## Calculated density, volume per atom and maximum atomic spin moment of crystals of space group P2/m

This section reports density, volume per atom and maximum atomic spin moment of 7 crystals of space group P2/m, computed with LDA in the unnamed code. Mean atomic masses follow from the formula of each crystal and are not results of the calculations.

```
crystal   mean atomic mass (u)  density (g/cm³)  volume per atom (Å³)  max. spin moment of an atom (μB)
MnRhP4                   46.96            5.896                13.224                             0.082
V3IrO8                   39.42            6.815                 9.605                             0.614
Nb2VWO8                  45.72            7.050                10.768                             0.976
Ta2VWO8                  60.39            9.281                10.805                             1.163
Fe3CoNi8                 58.00            9.423                10.221                             2.695
Fe3CoPt8                148.93           18.150                13.626                             3.017
Fe3CoPd8                 89.82           11.266                13.239                             3.131
```

There is a tendency for the mean atomic mass to be higher in crystals whose volume per atom is larger, with some exceptions. The tendency does not hold for MnRhP4 compared with Ta2VWO8. With a larger volume per atom (13.224 Å³, against 10.805 Å³ for Ta2VWO8), MnRhP4 has a lower mean atomic mass, 46.96 u against 60.39 u.